Films with (110) faces that contain silicon: mean nearest-neighbour distance, work function and surface energy

The table lists the mean nearest-neighbour distance, work function and surface energy of 15 films with (110) faces that contain silicon, which we calculate with r2SCAN in VASP.

| crystal | crystal structure | film | mean nearest-neighbour distance (Å) | work function (eV) | surface energy (J/m²) |
|---|---|---|---|---|---|
| TiTaSi4(110) | F222 | 8.3 Å | 2.51 | 4.2 | 2.6 |
| CoNiSiGe(110) | Pmm2 | 6.7 Å | 2.32 | 4.7 | 1.1 |
| Hf2Ni3Si4(110) | Cmce | 4.8 Å | 2.34 | 4.4 | 2.0 |
| VWSi4(110) | C2/m | 5.9 Å | 2.49 | 5.0 | 2.3 |
| RuMoSi(110) | half-Heusler | 4.1 Å | 2.37 | 4.3 | 2.5 |
| MgIr2Si(110) | Heusler | 4.2 Å | 2.53 | 4.4 | 1.6 |
| NiSi(110) | Pmmn | 8.8 Å | 2.30 | 4.8 | 1.0 |
| Si2GeC(110) | I-42d | 7.0 Å | 1.98 | 4.7 | 1.6 |
| ZrHfSi2(110) | P4/mmm | 13.3 Å | 2.65 | 4.6 | 1.1 |
| BSi2As(110) | I-42d | 5.4 Å | 2.04 | 4.6 | 1.6 |
| VWSi2Ge2(110) | P4/mmm | 6.8 Å | 2.53 | 4.3 | 2.1 |
| Si3C(110) | Imm2 | 12.9 Å | 1.89 | 4.7 | 1.6 |
| NiRu2Si2Ge(110) | P4/mmm | 6.3 Å | 2.44 | 4.9 | 1.1 |
| WSi2(110) | I4/mmm | 9.1 Å | 2.52 | 4.3 | 2.4 |
| NiIrSiGe(110) | Pmm2 | 4.5 Å | 2.38 | 5.0 | 1.1 |

The surface energy ranges from 1.0 J/m² for NiSi(110) to 2.6 J/m² for TiTaSi4(110). Where the work function is larger, the surface energy is usually lower. VWSi4(110) and ZrHfSi2(110) run against this tendency: VWSi4(110) has the larger work function of the two (5.0 eV against 4.6 eV), yet its surface energy, 2.3 J/m², is higher than that of ZrHfSi2(110), 1.1 J/m². The 3 crystals that contain tungsten have a mean surface energy of 2.3 J/m², the others one of 1.6 J/m².